The table lists 13 oxygen vacancies. For each, it gives the defect formation energy and maximum shift of a host atom. The values were calculated with MACE-MPA-0 in MACE.

```
crystal,crystal structure,defect,defect formation energy (eV),max. shift of a host atom (Å)
ScTaPb2O6,Amm2,"O vacancy (next to 1 Pb, 1 Sc and 1 Ta), cell of 29 atoms",5.30,0.33
LuNbO4,P2/c,"O vacancy (4-fold site), cell of 23 atoms",5.45,0.14
Na4SnO3,Cc,"O vacancy (site 2 of 3), cell of 31 atoms",4.04,0.26
LiO,P6_3/mmc,"O vacancy, cell of 31 atoms",1.03,0.20
MgTiO3,C2/m,"O vacancy (5-fold site), cell of 29 atoms",5.69,0.28
K3NdP2O8,P2_1/m,"O vacancy (site 6 of 6), cell of 27 atoms",5.01,0.33
SiO2,C2,"O vacancy (site 2 of 8), cell of 23 atoms",1.85,0.38
Zr3HfO8,P-4m2,"O vacancy (site 2 of 4), cell of 47 atoms",4.82,0.25
Mg5ZnO6,P2/m,"O vacancy (site 3 of 4), cell of 23 atoms",5.98,0.29
GeO2,P3_121,"O vacancy, cell of 26 atoms",1.05,0.40
Mg2Cd3O5,C2/m,"O vacancy (next to 2 Cd and 4 Mg), cell of 29 atoms",4.59,0.79
Si2CO6,C2,"O vacancy (site 3 of 3), cell of 35 atoms",6.02,0.37
Li4SiO4,P-1,"O vacancy (site 3 of 4), cell of 53 atoms",6.22,0.27
```

We looked for a link between defect formation energy and maximum shift of a host atom. The table showed none that was clear. The 3 crystals that contain magnesium had a mean maximum shift of a host atom of 0.45 Å. The others averaged 0.29 Å. The maximum shift of a host atom was largest for the O vacancy in Mg2Cd3O5 (0.79 Å) and smallest for the O vacancy in LuNbO4 (0.14 Å). We treated neutral defects only. The energies refer to exchange of atoms with the pure elements.